Electron affinity, minimum direct gap and ionisation energy of sheets that contain tellurium

The electron affinity, minimum direct gap and ionisation energy shown here for 6 sheets that contain tellurium were obtained by calculation, with PBEsol as the method and GPAW as the program. The crystal structures were relaxed beforehand with PBE+D3(BJ).

```
crystal            form  electron affinity (eV)  minimum direct gap (eV)  ionisation energy (eV)
In2Te5         2 layers                     4.1                     1.01                   4.985
InTe           2 layers                     4.2                     0.98                   5.077
BiSbTe3    single layer                     4.3                     1.01                   5.109
Bi2TeSe2       2 layers                     4.7                     0.70                   5.353
BiSbTeSe2      2 layers                     4.8                     0.53                   5.336
CdMoTeO6       2 layers                     5.1                     2.96                   7.927
```

No crystal in the table exceeds CdMoTeO6 in minimum direct gap, which reaches 2.96 eV there, and none falls below BiSbTeSe2, at 0.53 eV. Between the electron affinity and the minimum direct gap there is no clear relation in this table. Grouping by whether they contain bismuth, we find a mean minimum direct gap of 0.75 eV for the 3 that do and 1.65 eV for those that do not.